Band gaps of crystals of space group P-4m2 that contain tin

For 9 crystals of space group P-4m2 that contain tin, the band gaps were calculated with PBE in GPAW 26.7.0. The results are listed in the table below. The mean atomic mass is not a calculated result. It follows directly from the chemical formula.

| crystal | mean atomic mass (u) | band gap (eV) |
|---|---|---|
| Si3Ge4Sn | 61.7 | 0.270 |
| Ge6SnPb5 | 132.5 | 0.000 |
| Ba3Sr3Sn2S2 | 97.6 | 0.000 |
| HfSn3O8 | 55.2 | 1.200 |
| GeSn2C | 80.5 | 0.000 |
| HfSnC2 | 80.3 | 0.592 |
| GeSnPbC | 102.6 | 0.000 |
| Si3Sn | 50.7 | 0.249 |
| ZrTiNi2Sn2 | 82.3 | 0.465 |

As a rule, a higher mean atomic mass goes with a smaller band gap, though not in every case. Compare HfSnC2 (mean atomic mass 80.3 u, band gap 0.592 eV) with Si3Sn (mean atomic mass 50.7 u, band gap 0.249 eV). The mean atomic mass is higher for HfSnC2, but the band gap is larger, contrary to the tendency. Averaged over the 4 crystals that contain germanium, the band gap is 0.068 eV, compared with 0.501 eV for the rest. Compare GeSn2C and HfSnC2. Their mean atomic masses, 80.5 u and 80.3 u, are close, while their band gaps, 0.000 eV and 0.592 eV, differ markedly.